# The minimum direct gaps of crystals that contain sulfur

Using GPAW with r2SCAN, the minimum direct gaps were calculated for 12 crystals that contain sulfur, and the table below gives the values. Relaxed structures were taken from a prior step with PBEsol. The mean atomic mass in the table is not a result of the calculations but follows from the formula.

```
crystal     structure  minimum direct gap (eV)  mean atomic mass (u)
CuCSN             R3m                    2.812                  30.4
Al2CdS4        spinel                    3.010                  42.1
AlGaAg2S4         I-4                    1.970                  55.1
K6InAuS4          R-3                    0.981                  56.2
NaLuS2           R-3m                    3.637                  65.5
Sr4SeS3         Pm-3m                    2.806                  65.7
Ga2HgS4           I-4                    2.193                  66.9
CdS          wurtzite                    1.650                  72.2
Zn3Te2S         I-4m2                    1.616                  80.6
Cd2SeS           R-3m                    0.324                  84.0
Cd6TeSe3S2       P3m1                    0.304                  91.9
InTlS2         I4/mcm                    1.062                  95.8
```

On the whole, a larger minimum direct gap goes with a lower mean atomic mass in this table. Against this trend, Ga2HgS4 has a larger minimum direct gap than K6InAuS4 (2.193 eV and 0.981 eV), but a mean atomic mass that is higher, 66.9 u as opposed to 56.2 u.

In the comparison of NaLuS2 with CuCSN, the tendency is broken once more. Here NaLuS2 has the larger minimum direct gap of the two, at 3.637 eV against 2.812 eV, whereas its mean atomic mass of 65.5 u is higher than the 30.4 u of CuCSN. NaLuS2 has the largest minimum direct gap in the table, 3.637 eV, and Cd6TeSe3S2 the smallest minimum direct gap, 0.304 eV. The 3 crystals that contain selenium have a mean minimum direct gap of 1.145 eV, the others one of 2.103 eV.